Films with (110) faces: ionisation energy, electron affinity and band gap

The rows hold 6 films with (110) faces. Their ionisation energy, electron affinity and band gap are calculated values, obtained with PBE in VASP 6.6.1.

| crystal | crystal structure | film | ionisation energy (eV) | electron affinity (eV) | band gap (eV) |
|---|---|---|---|---|---|
| Ge(110) | diamond | 10.2 Å, H-capped | 4.42 | 3.8 | 0.6 |
| ZnTe(110) | zinc blende | 6.5 Å | 5.25 | 3.6 | 1.7 |
| Si(110) | diamond | 5.8 Å, H-capped | 4.90 | 3.4 | 1.5 |
| HfO2(110) | I4_1/amd | 5.7 Å | 6.74 | 2.9 | 3.8 |
| Na2HgO2(110) | – | 7 Å, Hg at the surface | 4.79 | 2.9 | 1.9 |
| C(110) | diamond | 8.8 Å, H-capped | 3.13 | 1.0 | 2.1 |

The band gap ranges from 0.6 eV for Ge(110) to 3.8 eV for HfO2(110). Electron affinity and band gap run in opposite directions, as a rule. A larger electron affinity mostly comes with a smaller band gap. ZnTe(110) breaks the tendency. With 3.6 eV, its electron affinity is larger than the 3.4 eV of Si(110). Its band gap of 1.7 eV is larger than the 1.5 eV of Si(110).